Screening of crystals of space group Cmmm by net spin moments per atom

This table brings together the net spin moments per atom of 9 crystals of space group Cmmm. The numbers come from calculations with PBEsol in FLEUR MaX-R8.1. The geometries used here come from an earlier relaxation with r2SCAN. The mean atomic mass listed for each crystal is fixed by its formula and is not an outcome of the calculations.

| crystal | net moment per atom (μB) | mean atomic mass (u) |
|---|---|---|
| NbVO4 | 0.33 | 34.6 |
| Al4CoPtRu2 | 0.02 | 70.5 |
| ZrHf2VO8 | 0.08 | 52.3 |
| Nb3VO8 | 0.28 | 38.1 |
| Fe2Ni9Pt | 0.96 | 69.6 |
| Mn2Ni9Pt | 0.98 | 69.4 |
| FeSbO4 | 0.00 | 40.3 |
| Al4CoCu2Pt | 0.07 | 61.1 |
| Al4CoPtRh2 | 0.11 | 71.0 |

The net spin moment per atom spans from 0.00 μB for FeSbO4 up to 0.98 μB for Mn2Ni9Pt. We see no clear connection between the mean atomic mass and the net spin moment per atom across these crystals. The 3 crystals that contain aluminium have a mean net spin moment per atom of 0.07 μB, compared with 0.44 μB for the rest. Take Al4CoPtRu2 and Mn2Ni9Pt. Their mean atomic mass is almost the same, 70.5 u and 69.4 u, but the net spin moment per atom comes out clearly different, 0.02 μB and 0.98 μB.